Table of band gap, surface energy and work function, films with (11-20) faces

For 13 films with (11-20) faces, band gap, surface energy and work function were calculated with LDA, using GPAW 26.7.0. The results are tabulated below.

```
crystal           crystal structure    film  band gap (eV)  surface energy (J/m²)  work function (eV)
CoIrRu(11-20)                  P3m1   3.9 Å            0.0                  3.299                4.87
AgAu2Sn(11-20)                P-6m2   8.3 Å            0.0                  0.681                4.64
InAlN2(11-20)                  R-3m   4.6 Å            0.0                  2.389                4.78
CoPdO2(11-20)                  R-3m   5.6 Å            0.0                  1.986                5.05
TiS(11-20)                  WC type  11.2 Å            0.0                  2.170                3.85
Ag3Ge(11-20)                  P-6m2   7.2 Å            0.0                  1.112                4.57
Si3GeSnC3(11-20)               P3m1   5.0 Å            0.0                  1.363                4.78
TaN(11-20)                  WC type   5.8 Å            0.0                  3.572                4.61
Li5InTl(11-20)                  R3m   6.8 Å            0.0                  0.809                3.89
B2PN(11-20)                     R3m   4.3 Å            0.0                  1.279                5.71
TaNbN2(11-20)                 P-6m2   7.3 Å            0.0                  3.491                4.50
YTaC2(11-20)                   R-3m   9.7 Å            0.0                  2.784                3.48
VBC(11-20)                    P-6m2   5.5 Å            0.0                  2.139                5.29
```

No clear link between work function and surface energy appears in these data. At the top of the surface energy range is TaN(11-20) with 3.572 J/m². At the bottom is AgAu2Sn(11-20) with 0.681 J/m². The 3 crystals that contain tantalum have a mean surface energy of 3.282 J/m². The others average 1.723 J/m². Compare Ag3Ge(11-20) and TaNbN2(11-20): work function nearly equal at 4.57 eV and 4.50 eV, surface energy well apart at 1.112 J/m² and 3.491 J/m².